This table covers 10 films that contain silicon. Their mean nearest-neighbour distance and surface energy were calculated in UPET 0.3.1 at the PET-OMat-S level.

```
crystal,crystal structure,film,mean nearest-neighbour distance (Å),surface energy (J/m²)
FeSiO3(001),C2/c,5.0 Å,1.72,0.885
TaW3Si8(001),C2/m,7.9 Å,2.56,2.165
TiCoSi(001),Pnma,3.4 Å,2.31,2.325
Pd6Si2Ge(10-10),P-62m,5.7 Å,2.41,1.378
Ti3Co2NiSi3(110),Amm2,7.0 Å,2.33,2.441
SiO2(001),P4_32_12,8.8 Å,1.60,1.901
MgSiN2(100),Pna2_1,5.3 Å,1.75,1.692
Co2SiGe(001),P2_1,13.7 Å,2.31,1.728
HfNiSiGe(100),Pmn2_1,5.8 Å,2.44,1.247
NbNiSi(110),half-Heusler,10.0 Å,2.40,1.801
```

Of all entries, TaW3Si8(001) has the largest mean nearest-neighbour distance, at 2.56 Å, and SiO2(001) the smallest, at 1.60 Å. For these crystals, knowing the surface energy says little about the mean nearest-neighbour distance.